Computed formation energy, effective hole mass and band gap for crystals of four elements

With PBE in SIESTA 5.4.2, the formation energy, effective hole mass and band gap were calculated for 7 crystals of four elements. The table collects the results. Unlike the other columns, the mean atomic mass was not calculated but taken from the formula.

| crystal | mean atomic mass (u) | formation energy (eV/atom) | hole mass (mₑ) | band gap (eV) |
|---|---|---|---|---|
| Cd8Te6SeS (Cm) | 110.99 | −0.41 | 0.2 | 0.48 |
| SrCaTiO4 (I4mm) | 34.22 | −3.19 | 1.5 | 1.89 |
| InTlPb2I6 (Amm2) | 149.50 | −0.87 | 1.6 | 1.96 |
| Sc2TaNbO8 (Cmmm) | 40.98 | −3.16 | 2.1 | 2.10 |
| ZrTi2Pb3O9 (Cmm2) | 63.50 | −2.44 | 0.6 | 2.15 |
| CaZrAl2O6 (I-42m) | 28.13 | −3.10 | 1.0 | 2.71 |
| Li16Ta2N8O (R-3) | 22.26 | −1.06 | 2.9 | 3.42 |

Crystals with a larger band gap mostly have a lower mean atomic mass, though not every pair follows this. Against this tendency, ZrTi2Pb3O9 has a larger band gap than SrCaTiO4 (2.15 eV against 1.89 eV) but a higher mean atomic mass (63.50 u against 34.22 u).

With PBE, calculated band gaps usually come out smaller than measured values. Whether every crystal listed here can actually be made is not something these calculations show, and some are known only on paper.